## Band gaps for a set of crystals of space group C2/m that contain oxygen

The table lists the band gaps of 18 crystals of space group C2/m that contain oxygen, calculated with PBEsol in GPAW 26.7.0 with local orbitals. The mean atomic mass is not a result of the calculations. It follows directly from the chemical formula.

```
crystal        mean atomic mass (u)  band gap (eV)
Co2AuBiO4                     73.48          0.000
ZrGeO4                        37.98          3.544
HfSi3O8                       32.56          3.144
HfSi2GeO8                     36.27          3.052
Si3SnO8                       27.58          3.081
GeSn3O8                       46.40          0.657
ScInO3                        41.55          2.802
ZrSi3O8                       25.29          2.786
Si3GeO8                       23.74          3.498
FeRuBi2O6                     67.09          0.000
CoRuBi2O6                     67.40          0.000
ZnSnO3                        46.42          1.593
HfSn3O8                       55.22          1.713
TiSn3O8                       44.33          1.748
HfSi2Ge4SnO16                 37.49          1.923
ZrMo2O8                       37.37          2.489
VPO5                          23.13          1.578
TiRuBi2O6                     66.29          0.000
```

ZrGeO4 and HfSi2Ge4SnO16 almost share a mean atomic mass (37.98 u, 37.49 u), while their band gap values, 3.544 eV and 1.923 eV, lie clearly apart. Crystals with a higher mean atomic mass tend to have a smaller band gap, though not without exception. The trend does not hold for ZrGeO4 and VPO5. Although ZrGeO4 has the higher mean atomic mass, 37.98 u compared with 23.13 u, its band gap of 3.544 eV is larger than that of VPO5, 1.578 eV. Among the crystals, 4 contain bismuth. Their mean band gap is 0.000 eV, while the other crystals have a mean of 2.401 eV.